Results for crystals of space group Pmmm that contain copper: mean nearest-neighbour distance and density

For 12 crystals of space group Pmmm that contain copper, I calculated the mean nearest-neighbour distance and density with PET-OMat-S, using UPET. The values are collected below. The mean atomic mass follows from the formula alone and was not calculated.

| crystal | mean atomic mass (u) | mean nearest-neighbour distance (Å) | density (g/cm³) |
|---|---|---|---|
| GaCu2Ag3Pd2 | 92 | 2.6914 | 9.94 |
| Ba2YCu3O7 | 51 | 2.0946 | 6.21 |
| Ni2CuIr | 93 | 2.5638 | 12.82 |
| Cu3Pd | 74 | 2.5631 | 9.67 |
| TaGaNi3Cu3 | 77 | 2.5332 | 10.25 |
| Ti6NbCu4Mo | 61 | 2.6810 | 6.59 |
| AlCoCu | 50 | 2.3942 | 5.82 |
| ZnInCuSb2 | 97 | 2.7520 | 6.85 |
| Nb2AlCu | 69 | 2.7447 | 7.15 |
| GaNi2Cu2Ag3 | 80 | 2.6124 | 9.41 |
| Fe2Ni2CuPt3 | 110 | 2.6266 | 13.76 |
| AlCuAg | 66 | 2.6135 | 6.01 |

As a rule, though not without exceptions, a higher density goes together with a higher mean atomic mass in this table. Compare TaGaNi3Cu3 with ZnInCuSb2. The density is 10.25 g/cm³ for TaGaNi3Cu3 and 6.85 g/cm³ for ZnInCuSb2, so it is higher for TaGaNi3Cu3, yet the mean atomic mass of TaGaNi3Cu3, 77 u, is lower than the 97 u of ZnInCuSb2.

The lower density of ZnInCuSb2 follows entirely from the space its atoms occupy. Its volume per atom is 23.62 Å³, against 12.50 Å³ for TaGaNi3Cu3, and this more than compensates for the higher mean atomic mass, density being mean atomic mass divided by volume per atom. At the upper end of the density values is Fe2Ni2CuPt3 with 13.76 g/cm³. At the lower end is AlCoCu with 5.82 g/cm³.